Density of states near the Fermi level and work function computed for a set of films with (11-20) faces that contain nitrogen

We calculated the density of states near the Fermi level and work function of 7 films with (11-20) faces that contain nitrogen with LDA. The runs were done in SIESTA 5.4.2. The table below collects the results. All structures had been relaxed with PBE before these calculations.

```
crystal         crystal structure    film  DOS within 0.2 eV of the Fermi level (states/eV per atom)  work function (eV)
TaNbN2(11-20)               P-6m2   7.4 Å                                                       0.55               4.098
ZrHf3N4(11-20)               R-3m   4.8 Å                                                       0.68               3.449
ZrMoN2(11-20)               P-6m2   6.0 Å                                                       0.89               3.490
NbN(11-20)                WC type  11.8 Å                                                       0.42               3.918
TiMoN2(11-20)               P-6m2   4.3 Å                                                       0.70               3.852
HfMoN2(11-20)               P-6m2   7.4 Å                                                       0.57               3.926
Ti2NCl(11-20)               P-6m2   9.0 Å                                                       0.73               3.449
```

At 0.89 states/eV per atom, ZrMoN2(11-20) shows the highest density of states near the Fermi level of the set. NbN(11-20) shows the lowest, with 0.42 states/eV per atom. Crystals with a higher density of states near the Fermi level tend to have a smaller work function. The trend is not strict. Compare ZrMoN2(11-20) with ZrHf3N4(11-20). The density of states near the Fermi level is higher for ZrMoN2(11-20) (0.89 states/eV per atom against 0.68 states/eV per atom). The work function is larger for ZrMoN2(11-20) (3.490 eV against 3.449 eV).